Comparing films that contain tungsten by work function and density of states near the Fermi level

For 11 films that contain tungsten, the table gives the work function and density of states near the Fermi level as calculated with LDA. The calculations were run in SIESTA. The crystal structures used here were relaxed beforehand with PBEsol.

| crystal | crystal structure | film | work function (eV) | DOS within 0.2 eV of the Fermi level (states/eV per atom) |
|---|---|---|---|---|
| Ta2W(100) | Fmmm | 6.4 Å | 3.6 | 1.482 |
| TaW(100) | – | 8 Å, Ta at the surface | 3.6 | 1.005 |
| WMo2(10-10) | CdI2 type | 7.7 Å | 4.1 | 0.895 |
| W2Mo(10-10) | CdI2 type | 11.6 Å | 4.1 | 0.670 |
| WMoN2(100) | Imm2 | 7.1 Å | 4.5 | 0.647 |
| NbWO4(010) | Cmmm | 3.5 Å | 5.3 | 0.640 |
| TaW3Si8(010) | Cmmm | 7.9 Å | 4.5 | 0.606 |
| WN(11-20) | WC type | 8.5 Å | 4.6 | 0.535 |
| WSiGe(100) | I4mm | 11.4 Å | 4.9 | 0.523 |
| WP2(110) | C2/m | 8.7 Å | 5.0 | 0.481 |
| WSi2(110) | I4/mmm | 9.1 Å | 4.5 | 0.471 |

- As a general tendency, the work function and the density of states near the Fermi level move in opposite directions: crystals whose work function is larger usually have a lower density of states near the Fermi level.
- One exception is NbWO4(010) compared with WSi2(110): its work function is larger, 5.3 eV against 4.5 eV, but its density of states near the Fermi level of 0.640 states/eV per atom is higher than the 0.471 states/eV per atom of WSi2(110).
- The highest density of states near the Fermi level in the table belongs to Ta2W(100) (1.482 states/eV per atom), and the lowest to WSi2(110) (0.471 states/eV per atom).
- Taken together, the 3 crystals in the table that contain tantalum have a mean density of states near the Fermi level of 1.031 states/eV per atom. For the other crystals, the mean is 0.608 states/eV per atom.